Calculated formation energy, lattice parameter a and band gap for crystals of space group Pmmn that contain oxygen

Calculated values of formation energy, lattice parameter a and band gap follow for 7 crystals of space group Pmmn that contain oxygen. Method: optB88-vdW. Program: SIESTA 5.4.2. Note on the mass column: it is taken from the formula and was not calculated.

```
crystal  formation energy (eV/atom)   a (Å)  band gap (eV)  mean atomic mass (u)
MgZnO2                        -2.50  3.0352           2.45                    30
MgCdO2                        -2.26  3.1606           1.08                    42
CaMgO2                        -3.27  3.1819           4.26                    24
FeClO                         -1.21  3.3021           0.00                    36
Sb2O3                         -1.27  3.4344           0.76                    58
ZnCu2O3                       -1.00  4.0188           0.00                    40
CaCu2O3                       -1.62  4.1789           0.00                    36
```

For crystals that contain magnesium (3 of them), the average band gap is 2.60 eV. For the others it is 0.19 eV. The trend is negative. Crystals whose band gap is larger usually show a lower formation energy. An exception: Sb2O3 has a larger band gap than CaCu2O3 (0.76 eV, 0.00 eV), but a higher formation energy (-1.27 eV/atom, -1.62 eV/atom).